Calculated volume per atom and density of states near the Fermi level of crystals of space group P4/mmm

Here we give the volume per atom and density of states near the Fermi level of 11 crystals of space group P4/mmm. The values come from r2SCAN calculations in VASP.

| crystal | volume per atom (Å³) | DOS within 0.2 eV of the Fermi level (states/eV per atom) |
|---|---|---|
| CaCuO2 | 11.71 | 0.2 |
| BaSrTa2O6 | 13.45 | 0.2 |
| HfTiCN | 11.06 | 0.3 |
| LaGa5Co | 18.48 | 0.3 |
| NaCu4Se3 | 18.27 | 0.4 |
| CaNiO2 | 11.36 | 0.5 |
| ZrAlC2 | 11.69 | 0.6 |
| LuPb2AsS6 | 24.63 | 0.7 |
| TiAl | 16.05 | 0.8 |
| NbCo6W | 11.48 | 0.9 |
| NiIr | 12.46 | 1.1 |

Of all crystals here, LuPb2AsS6 has the largest volume per atom. Its value is 24.63 Å³. The smallest volume per atom belongs to HfTiCN, with 11.06 Å³. No clear pattern connects the volume per atom with the density of states near the Fermi level in this table.